### Crystals that contain chlorine: calculated mean nearest-neighbour distance, bulk modulus and elastic constant C11

The table lists the mean nearest-neighbour distance, bulk modulus and elastic constant C11 of 16 crystals that contain chlorine, calculated with PBEsol in VASP.

| crystal | structure | mean nearest-neighbour distance (Å) | bulk modulus (GPa) | C11 (GPa) |
|---|---|---|---|---|
| AgCl | wurtzite | 2.54 | 38.84 | 45.1 |
| Cs2MoCl6 | Fm-3m | 2.65 | 11.83 | 16.9 |
| MgAg6Cl8 | Fm-3m | 2.62 | 47.17 | 65.1 |
| Li3Cl2F | I4/mmm | 2.11 | 28.87 | 74.1 |
| Tl2BrCl | R-3m | 3.20 | 22.16 | 32.3 |
| Mg3H2Cl4 | I4/mmm | 2.13 | 26.36 | 54.0 |
| TiBN2Cl | I-4m2 | 1.74 | 149.29 | 177.4 |
| CuAgCl2 | P-4m2 | 2.36 | 46.91 | 54.6 |
| BaCl2 | fluorite | 3.15 | 33.69 | 56.8 |
| KClF2 | R-3m | 2.08 | 23.02 | 25.4 |
| K2PdCl4 | P4/mmm | 2.56 | 14.11 | 30.0 |
| Rb3BrCl2 | P-3m1 | 3.30 | 15.70 | 25.7 |
| Mg4AsCl5 | P-62m | 2.52 | 34.19 | 45.7 |
| CsPbBrCl2 | P4/mmm | 3.07 | 23.91 | 58.1 |
| Cs2MnCl6 | Fm-3m | 2.56 | 12.21 | 19.2 |
| Pt2NCl | P-4m2 | 2.12 | 148.87 | 197.9 |

In general, the bulk modulus is higher where the elastic constant C11 is higher. CsPbBrCl2 does not follow this tendency: its elastic constant C11 is higher than that of AgCl (58.1 GPa compared with 45.1 GPa), yet its bulk modulus is lower (23.91 GPa compared with 38.84 GPa). Another case is Li3Cl2F, whose elastic constant C11 (74.1 GPa) is higher than that of CuAgCl2 (54.6 GPa), while its bulk modulus (28.87 GPa) is lower than that of CuAgCl2 (46.91 GPa). In this set, Cs2MoCl6 has the lowest bulk modulus, 11.83 GPa, and TiBN2Cl the highest, 149.29 GPa.